We calculated the minimum direct gaps for 14 crystals of space group P3m1 that contain nitrogen with HSE06 in VASP. The results are given in the table. The calculations started from structures that had been relaxed with PBEsol. The mean atomic mass needed no calculation of the kind described above, since it followed from the formula alone.

| crystal | minimum direct gap (eV) | mean atomic mass (u) |
|---|---|---|
| ScAl4BN6 | 3.6 | 20.6 |
| ScAlInN3 | 3.6 | 38.1 |
| YAlN2 | 3.6 | 36.0 |
| Al3P2N | 0.8 | 26.2 |
| ZnSiN2 | 2.0 | 30.4 |
| B3AsPN | 0.8 | 25.4 |
| LuCuNCl | 3.8 | 72.0 |
| LuCuBrN | 3.4 | 83.1 |
| AlIn5N6 | 1.1 | 57.1 |
| Al4GaBN6 | 4.8 | 22.7 |
| Al4Ga2As5N | 0.4 | 53.0 |
| ScAl3N4 | 4.4 | 22.7 |
| GaBPN | 1.5 | 31.4 |
| YScGaN3 | 3.0 | 40.9 |

In this table, the minimum direct gap and the mean atomic mass showed no clear relation to each other. At one end of the range stood Al4GaBN6, with a minimum direct gap of 4.8 eV, the largest minimum direct gap in the table. At the other end stood Al4Ga2As5N, with 0.4 eV. For the 3 entries that contain phosphorus, the mean minimum direct gap came to 1.0 eV, whereas the other entries gave 3.1 eV.